# Table of volume per atom and maximum zone-centre phonon frequency without LO shift for crystals of space group P3m1

This table holds calculated volume per atom and maximum zone-centre phonon frequency without LO shift for 11 crystals of space group P3m1. The method is optB88-vdW, the program CP2K.

| crystal | volume per atom (Å³) | max. phonon at Γ, no LO shift (cm⁻¹) |
|---|---|---|
| GeTeSe | 26.04 | 163.03 |
| Pt2TeSe2S | 22.41 | 296.38 |
| BaTiS3 | 24.16 | 396.55 |
| NbWSeS3 | 19.73 | 408.33 |
| Ga2PN | 16.33 | 529.73 |
| Al2PN | 15.26 | 630.42 |
| HfTeS | 26.56 | 271.56 |
| In2PN | 21.25 | 462.40 |
| YAlInN3 | 12.20 | 608.52 |
| Al2InBP4 | 20.01 | 664.19 |
| GeSeS | 22.06 | 329.32 |

The volume per atom mostly falls as the maximum zone-centre phonon frequency without LO shift rises: a higher maximum zone-centre phonon frequency without LO shift tends to mean a smaller volume per atom. Exceptions exist. For Al2InBP4, the maximum zone-centre phonon frequency without LO shift is 664.19 cm⁻¹ and the volume per atom 20.01 Å³, for Ga2PN they are 529.73 cm⁻¹ and 16.33 Å³, so the maximum zone-centre phonon frequency without LO shift of Al2InBP4 is higher while its volume per atom is larger. The 3 crystals that contain aluminium have a mean maximum zone-centre phonon frequency without LO shift of 634.38 cm⁻¹, the others one of 357.16 cm⁻¹.